# Crystals of four elements compared by minimum direct gap and effective electron mass

For 10 crystals of four elements, minimum direct gap and effective electron mass were calculated with optB88-vdW, using SIESTA 5.4.2. The results are collected below. Before these calculations, the structures were relaxed with r2SCAN. The mean atomic masses were not computed but derived from the formulas.

| crystal | structure | mean atomic mass (u) | minimum direct gap (eV) | electron mass (mₑ) |
|---|---|---|---|---|
| Y6ScInN8 | C2/m | 50 | 0.749 | 0.27 |
| YSc2In2N5 | Imm2 | 48 | 1.004 | 0.29 |
| KLaSn2O6 | I-42m | 51 | 1.520 | 0.31 |
| YScInN3 | C2/m | 48 | 1.125 | 0.39 |
| YScGaN3 | C2/m | 41 | 1.111 | 0.39 |
| ZrSnPb2O6 | P4mm | 72 | 2.602 | 0.41 |
| HfSi2GeO8 | P3 | 36 | 4.831 | 0.92 |
| ZrSi2GeO8 | P3 | 29 | 4.830 | 0.95 |
| Si2GeSnO8 | P3 | 31 | 3.688 | 1.14 |
| CdSi2SnO6 | C2/c | 38 | 3.159 | 1.72 |

A larger effective electron mass tends to come with a larger minimum direct gap. Compare CdSi2SnO6 and HfSi2GeO8. With 1.72 mₑ, the effective electron mass of CdSi2SnO6 is larger than the 0.92 mₑ of HfSi2GeO8, yet its minimum direct gap, 3.159 eV, is smaller than 4.831 eV. No crystal in the table exceeds the effective electron mass of CdSi2SnO6, 1.72 mₑ, and none falls below that of Y6ScInN8, 0.27 mₑ.